The table lists the substitution energy and distance to the site's neighbours of 13 point defects in crystals that contain titanium, calculated with PET-OMat-S in UPET.

| crystal | crystal structure | defect | substitution energy (eV) | mean distance to neighbours (Å) |
|---|---|---|---|---|
| TiO2 | I4_1/amd | P-doped, cell of 30 atoms | 4.592 | 1.741 |
| Ti2CrN3 | P-3m1 | W-doped, cell of 24 atoms | 0.873 | 2.127 |
| HfTiN2 | Pmmn | Sn-doped, cell of 32 atoms | 6.312 | 2.204 |
| La2TiPbO6 | R-3 | Bi-doped, cell of 40 atoms | 7.093 | 2.236 |
| Rb2TiCl6 | Fm-3m | W-doped, cell of 36 atoms | 3.821 | 2.384 |
| MgTiNi2Sb2 | I-42d | Co-doped, cell of 24 atoms | 0.202 | 2.576 |
| Ti3AlCo4 | Im-3m | Sn-doped, cell of 32 atoms | 1.126 | 2.626 |
| TiVSi4 | Amm2 | Zr-doped, cell of 36 atoms | 0.067 | 2.723 |
| Ti2AlN | P6_3/mmc | Si-doped, cell of 32 atoms | -0.124 | 2.886 |
| TiAl2 | I4_1/amd | Pb-doped, cell of 24 atoms | 1.739 | 2.930 |
| TiMo3 | Pm-3n | Ta-doped, cell of 32 atoms | -0.016 | 2.946 |
| Ti | hcp | Hf-doped, cell of 36 atoms | 0.174 | 2.947 |
| Ti2Sn | P6_3/mmc | Hf-doped, cell of 36 atoms | -0.007 | 3.072 |

Highest value of distance to the site's neighbours: Hf-doped Ti2Sn, 3.072 Å. Lowest value: P-doped TiO2, 1.741 Å. The distance to the site's neighbours tends to fall as the substitution energy rises. W-doped Rb2TiCl6 and W-doped Ti2CrN3 run against this tendency. W-doped Rb2TiCl6 has the higher substitution energy, 3.821 eV against 0.873 eV, but its distance to the site's neighbours, 2.384 Å, is larger than the 2.127 Å of W-doped Ti2CrN3.

The energies listed are those of neutral defects, where atoms are exchanged with the pure elements.